How crystals of space group P6_3/mmc compare in density, volume per atom and formation energy

Using UPET and PET-OMAD-S, we calculated the density, volume per atom and formation energy for 10 crystals of space group P6_3/mmc, and the table shows the results. The average atomic mass comes from the chemical formula rather than from the calculations.

```
crystal  density (g/cm³)  volume per atom (Å³)  formation energy (eV/atom)  mean atomic mass (u)
Hf2InC            11.668                 17.21                       -0.77                 121.0
YZnSn              6.929                 21.81                       -0.60                  91.0
Zr3As              7.409                 19.53                       -0.49                  87.1
Rb3Sb              3.316                 47.35                       -0.37                  94.5
ZnPd3             11.254                 14.19                       -0.32                  96.2
Zr3Al              6.106                 20.44                       -0.29                  75.2
GaMo2C             8.728                 13.02                       -0.19                  68.4
MgZn               4.274                 17.42                       -0.08                  44.8
Zn2Ag              8.992                 14.69                       -0.07                  79.5
PtB               15.625                 10.94                        0.11                 102.9
```

- There is a clear tendency here for a larger volume per atom to come with a lower density.
- Compare Hf2InC with GaMo2C. Hf2InC has a larger volume per atom, 17.21 Å³ against 13.02 Å³, and still its density, at 11.668 g/cm³, is higher than that of GaMo2C, at 8.728 g/cm³.
- At first glance Hf2InC should be the less dense crystal, since its volume per atom is larger than that of GaMo2C. But its atoms are heavier on average: 121.0 u compared with 68.4 u. Because density is mean atomic mass over volume per atom, that difference in mass is what puts Hf2InC ahead.
- A further case involves YZnSn and MgZn: although YZnSn has the larger volume per atom, 21.81 Å³ to the 17.42 Å³ of MgZn, the density of YZnSn is higher, 6.929 g/cm³ against 4.274 g/cm³.
- The heavier atoms of YZnSn settle the comparison with MgZn. They average 91.0 u, while those of MgZn average 44.8 u. Because density equals mean atomic mass over volume per atom, this outweighs the larger volume per atom of YZnSn, and YZnSn is the denser crystal.
- Take Hf2InC and MgZn. Their volumes per atom are almost equal, at 17.21 Å³ and 17.42 Å³, while their densities, at 11.668 g/cm³ and 4.274 g/cm³, are clearly different.